Calculated values of density, degree of spin polarisation near the Fermi level and maximum atomic spin moment across crystals that contain titanium

Using PBEsol as implemented in GPAW, we computed the density, degree of spin polarisation near the Fermi level and maximum atomic spin moment of 6 crystals that contain titanium. The table below summarizes these values.

| crystal | density (g/cm³) | degree of spin polarisation (%) | max. spin moment of an atom (μB) |
|---|---|---|---|
| Ti2Cu5AgMo2 (P4mm) | 8.6 | 2.5 | 0.187 |
| TiCo4Mo (F-43m) | 9.0 | 3.1 | 0.149 |
| Ca3TiAs2C (P-6m2) | 3.5 | 6.8 | 0.568 |
| TiCoCu2 (Pmmm) | 8.1 | 19.3 | 0.499 |
| KTiSe2 (R3m) | 4.4 | 35.8 | 0.604 |
| TiAlO3 (R3c) | 4.3 | 99.6 | 0.780 |

As a rule, though not without exceptions, a larger maximum atomic spin moment goes along with a lower density in this set. An exception is KTiSe2: its maximum atomic spin moment is larger than that of Ca3TiAs2C (0.604 μB against 0.568 μB), yet its density is higher (4.4 g/cm³ against 3.5 g/cm³). The highest density in the table belongs to TiCo4Mo (9.0 g/cm³), and the lowest belongs to Ca3TiAs2C (3.5 g/cm³).